### Drude plasma energy and formation energy for crystals that contain tin

The table lists Drude plasma energy and formation energy for 7 crystals that contain tin. I calculated all values with r2SCAN in the unnamed code.

```
crystal            Drude plasma energy (eV)  formation energy (eV/atom)
TiPd2Sn (Heusler)                      3.78                      -0.616
ScPd2Sn (Heusler)                      4.52                      -0.903
LuPd2Sn (Heusler)                      4.89                      -0.903
RhSn2 (fluorite)                       6.18                      -0.408
PdSn2 (fluorite)                       6.68                      -0.345
Au2Sn (I4/mmm)                         7.48                      -0.043
CuSn2 (fluorite)                       8.81                       0.095
```

Averaged over the 4 crystals that contain palladium, the formation energy is -0.692 eV/atom. For the others it is -0.119 eV/atom. A higher formation energy tends to go with a higher Drude plasma energy, though not in every case. One exception: TiPd2Sn has a higher formation energy than LuPd2Sn, -0.616 eV/atom against -0.903 eV/atom, but its Drude plasma energy is lower, 3.78 eV against 4.89 eV.